Point defects in crystals that contain zinc, calculated distance to the site's neighbours, change in volume per atom and maximum gap near the Fermi level

The table below lists the distance to the site's neighbours, change in volume per atom and maximum gap near the Fermi level of 7 point defects in crystals that contain zinc, calculated with r2SCAN in the unnamed plane-wave code.

```json
[
  {"crystal": "ZnWO4", "crystal structure": "P2/c", "defect": "As-doped, cell of 24 atoms", "mean distance to neighbours (Å)": 2.36, "change in volume (%)": 24.7, "max. gap near the Fermi level (eV)": 1.133},
  {"crystal": "BaZn2O3", "crystal structure": "Immm", "defect": "25% In", "mean distance to neighbours (Å)": 2.20, "change in volume (%)": 7.4, "max. gap near the Fermi level (eV)": 1.431},
  {"crystal": "ZnMoO4", "crystal structure": "P2/c", "defect": "In-doped, cell of 24 atoms", "mean distance to neighbours (Å)": 2.15, "change in volume (%)": 2.5, "max. gap near the Fermi level (eV)": 2.587},
  {"crystal": "ZnCu2SiS4", "crystal structure": "Pmn2_1", "defect": "As-doped, cell of 32 atoms", "mean distance to neighbours (Å)": 2.34, "change in volume (%)": 1.1, "max. gap near the Fermi level (eV)": 1.326},
  {"crystal": "ZnS", "crystal structure": "P6_3mc", "defect": "Re-doped, cell of 32 atoms", "mean distance to neighbours (Å)": 2.30, "change in volume (%)": 0.1, "max. gap near the Fermi level (eV)": 1.314},
  {"crystal": "Zn3CdO4", "crystal structure": "P3m1", "defect": "4.17% Al", "mean distance to neighbours (Å)": 1.81, "change in volume (%)": -0.4, "max. gap near the Fermi level (eV)": 0.234},
  {"crystal": "BaZnSO", "crystal structure": "Cmcm", "defect": "La-doped, cell of 32 atoms", "mean distance to neighbours (Å)": 2.55, "change in volume (%)": -1.5, "max. gap near the Fermi level (eV)": 2.559}
]
```

The distance to the site's neighbours does not follow the maximum gap near the Fermi level in any clear way in this set. In-doped ZnMoO4 has the largest maximum gap near the Fermi level in the table, 2.587 eV, and Zn3CdO4 with 4.17% Al the smallest, 0.234 eV.